# Zinc-doped crystals: change in volume per atom and substitution energy

Below are the change in volume per atom and substitution energy of 12 zinc-doped crystals. All values come from SevenNet-l3i5 calculations run in SevenNet 0.13.0.

```
crystal   crystal structure                      defect  change in volume (%)  substitution energy (eV)
AlBO3                  R-3c  Zn-doped, cell of 40 atoms                   3.1                       5.9
MnB2                 P6/mmm  Zn-doped, cell of 24 atoms                   3.2                       2.1
Pd9Sn2Bi             P4/mmm  Zn-doped, cell of 24 atoms                  -1.3                       0.7
LiMgPtSn              F-43m  Zn-doped, cell of 32 atoms                  -0.5                       0.5
InPbTe2                R-3m  Zn-doped, cell of 28 atoms                  -1.6                       0.4
Al2Ir                P4/mmm  Zn-doped, cell of 24 atoms                  -0.1                       0.3
Al4CuRu                I422  Zn-doped, cell of 24 atoms                   0.5                       0.2
GaTe              NiAs type  Zn-doped, cell of 36 atoms                  -0.5                       0.0
GaInSbAs               P3m1  Zn-doped, cell of 36 atoms                  -0.2                       0.0
Ag2Au7                P-31m  Zn-doped, cell of 27 atoms                  -0.8                      -0.3
Co                      fcc  Zn-doped, cell of 27 atoms                   0.9                      -0.3
Ni2Pd                I4/mmm  Zn-doped, cell of 27 atoms                   0.3                      -0.9
```

Of all entries, Zn-doped AlBO3 has the highest substitution energy (5.9 eV) and Zn-doped Ni2Pd the lowest (-0.9 eV). Here the substitution energy shows no consistent relation to the change in volume per atom.

Defect energies are for neutral defects, with atoms exchanged with the pure elements.